The following table gives the calculated formation energy, density and mean nearest-neighbour distance of 11 crystals that contain tellurium. The calculations were carried out with PBEsol in VASP 6.6.1. It should be borne in mind that the mean atomic mass is determined by the chemical formula alone and was not calculated.

```
crystal      structure  formation energy (eV/atom)  mean atomic mass (u)  density (g/cm³)  mean nearest-neighbour distance (Å)
ZnTeH4N2          P2_1                       −0.27                 28.13            3.659                               1.3612
TaCu3Te3Se         R3m                       −0.28                104.17            7.080                               2.4898
Cd2PbTe3          Imm2                       −0.26                135.80            5.931                               2.8569
Tl2NiPbTe4       I-42m                       −0.09                148.13            8.667                               2.7412
ReWTeS9           P3m1                        0.20                 65.52            3.798                               2.2592
Mg2Zn2TeSe3        R3m                       −0.79                 67.99            4.382                               2.5193
MgHgTe2           Imma                       −0.40                120.02            7.454                               2.9630
PtWTe2S2            Cm                       −0.32                116.37            9.018                               2.4554
Ga2Ag2Te3Se       Fmm2                       −0.08                102.12            7.058                               2.6565
Cu3TeSe           P4mm                       −0.09                 79.44            7.652                               2.4837
Pb3TeSe2        I4/mmm                       −0.46                151.19            8.322                               3.0523
```

In general, a higher mean atomic mass is accompanied by a higher density, although the relation is not strict. Comparison of Cd2PbTe3 with Cu3TeSe shows a departure from this pattern. The mean atomic mass of Cd2PbTe3 is higher (135.80 u compared with 79.44 u), whereas its density is lower (5.931 g/cm³ compared with 7.652 g/cm³).

Despite the heavier atoms of Cd2PbTe3, its density is lower than that of Cu3TeSe. This follows wholly from the larger volume per atom of Cd2PbTe3, which is 38.0 Å³, compared with 17.2 Å³ for Cu3TeSe. The values of the density extend from 3.659 g/cm³, obtained for ZnTeH4N2, up to 9.018 g/cm³, obtained for PtWTe2S2.